### Calculated formation energy, elastic constant C12 and transverse speed of sound for crystals of three elements

The table lists the formation energy, elastic constant C12 and transverse speed of sound of 10 crystals of three elements, calculated with PET-OMat-S in UPET.

| crystal | formation energy (eV/atom) | C12 (GPa) | transverse speed of sound (km/s) |
|---|---|---|---|
| Ta5MoN6 (P-6m2) | −1.05 | 195.75 | 3.84 |
| Zr3TaC4 (Pm-3m) | −0.86 | 104.60 | 4.54 |
| AlGa5N6 (R3) | −0.68 | 105.88 | 4.57 |
| Li2VTe2 (P-4m2) | −0.57 | 18.91 | 1.50 |
| TiVC (P3m1) | −0.57 | 100.44 | 3.42 |
| ZnCdTe2 (P3m1) | −0.45 | 29.01 | 1.74 |
| MoSiGe (P4/nmm) | −0.30 | 117.10 | 4.20 |
| CrPtTe2 (P-3m1) | −0.11 | 70.35 | 1.22 |
| SiGe4Sn3 (P-43m) | 0.06 | 36.34 | 2.45 |
| GeSn2Pb3 (P3m1) | 0.19 | 24.59 | 1.27 |

Where the formation energy is higher, the transverse speed of sound is usually lower. MoSiGe and Li2VTe2 run against this tendency: MoSiGe has the higher formation energy (−0.30 eV/atom against −0.57 eV/atom), yet its transverse speed of sound is higher, 4.20 km/s against 1.50 km/s.